The table lists the gap between filled and empty levels, distance to the site's neighbours, substitution energy and change in volume per atom of 10 nitrogen-doped crystals, calculated with PBE in VASP.

\begin{tabular}{lrrrrrr}
\hline
crystal & crystal structure & defect & gap between filled and empty levels (eV) & mean distance to neighbours (Å) & substitution energy (eV) & change in volume (\%) \\
\hline
ZnBe3O4 & Amm2 & N-doped, cell of 32 atoms & 0.629 & 1.8115 & 5.62 & 0.98 \\
Zr3HfO8 & I-42m & N-doped, cell of 24 atoms & 0.308 & 2.0810 & 5.52 & 0.63 \\
Y2O3 & P-3m1 & N-doped, +1\% biaxial strain in the (0001) plane, cell of 30 atoms & 0.266 & 2.6110 & 5.21 & 0.25 \\
SiO2 & P3\_121 & N-doped, cell of 27 atoms & 0.861 & 1.7066 & 5.20 & 1.05 \\
BaTi2PbO6 & I4mm & N-doped, cell of 30 atoms & 0.138 & 1.8477 & 5.14 & -0.32 \\
ZnS & wurtzite & N-doped, cell of 36 atoms & 0.000 & 1.9828 & 3.22 & -2.88 \\
Zn2SeS & P6\_3mc & N-doped, cell of 32 atoms & 0.000 & 1.9941 & 3.16 & -3.18 \\
Sn2SeS3 & Imm2 & N-doped, cell of 24 atoms & 0.291 & 2.2133 & 2.71 & -1.70 \\
Si5GeC6 & P3m1 & N-doped, cell of 48 atoms & 0.000 & 1.9747 & 0.21 & -0.23 \\
TiSi4C5 & R3m & N-doped, cell of 40 atoms & 0.000 & 1.9473 & -0.92 & -0.34 \\
\hline
\end{tabular}

Averaged over the 5 crystals that contain oxygen, the gap between filled and empty levels was 0.440 eV, compared with 0.058 eV for the others. On the whole, the gap between filled and empty levels rose with the change in volume per atom, though not in every case. N-doped Si5GeC6 and N-doped Sn2SeS3 went against this. N-doped Si5GeC6 had the larger change in volume per atom, -0.23 % against -1.70 %, but its gap between filled and empty levels, 0.000 eV, was smaller than the 0.291 eV of N-doped Sn2SeS3. Defect energies were for neutral defects, with atoms exchanged with the pure elements.